# Calculated ionisation energy, band gap and electron affinity of films that contain strontium

The table lists the ionisation energy, band gap and electron affinity of 6 films that contain strontium, calculated with WC in SIESTA 5.4.2.

```
crystal        crystal structure                     film  ionisation energy (eV)  band gap (eV)  electron affinity (eV)
SrF2(111)               fluorite                   10.2 Å                    7.31           6.88                   0.430
SrTe(110)              rock salt                    9.5 Å                    3.97           2.06                   1.919
BaSrTe2(110)                   –  10 Å, Sr at the surface                    4.05           2.09                   1.966
Sr2SnO4(110)                Cmce                    5.2 Å                    4.25           2.12                   2.131
SrCuSb(11-20)           P6_3/mmc                    4.5 Å                    3.66           1.25                   2.403
Sr2PbSe3(001)                  –   9 Å, Sr at the surface                    4.05           1.29                   2.755
```

Crystals with a larger band gap tend to have a higher ionisation energy as well. The tendency does not hold for SrTe(110) and Sr2PbSe3(001). Although SrTe(110) has a larger band gap (2.06 eV, against 1.29 eV for Sr2PbSe3(001)), its ionisation energy of 3.97 eV is lower than the 4.05 eV of Sr2PbSe3(001).